Fermi velocity, density of states near the Fermi level and mean nearest-neighbour distance for a set of crystals that contain aluminium

Listed here are the Fermi velocity, density of states near the Fermi level and mean nearest-neighbour distance of 7 crystals that contain aluminium. All values were obtained from SCAN+rVV10 calculations run in VASP 6.6.1.

```
crystal               mean Fermi velocity (×10⁵ m/s)  DOS within 0.2 eV of the Fermi level (states/eV per atom)  mean nearest-neighbour distance (Å)
TiAl (P4/mmm)                                  4.166                                                       0.76                               2.8078
AlPt (P4/mmm)                                 10.557                                                       0.31                               2.6228
Al2Pt (antifluorite)                          10.348                                                       0.37                               2.5363
Al2Ir (antifluorite)                           8.920                                                       0.39                               2.5165
Al2Ru (antifluorite)                           8.133                                                       0.38                               2.5036
AlCu3 (Fm-3m)                                 12.292                                                       0.25                               2.4815
Al2Co (antifluorite)                           6.028                                                       0.58                               2.4140
```

A higher density of states near the Fermi level mostly goes together with a lower Fermi velocity in this table. An exception is found for Al2Ir and Al2Ru: Al2Ir has the higher density of states near the Fermi level of the two (0.39 states/eV per atom against 0.38 states/eV per atom), yet its Fermi velocity is higher (8.920 ×10⁵ m/s against 8.133 ×10⁵ m/s). The lowest Fermi velocity is obtained for TiAl (4.166 ×10⁵ m/s) and the highest Fermi velocity for AlCu3 (12.292 ×10⁵ m/s).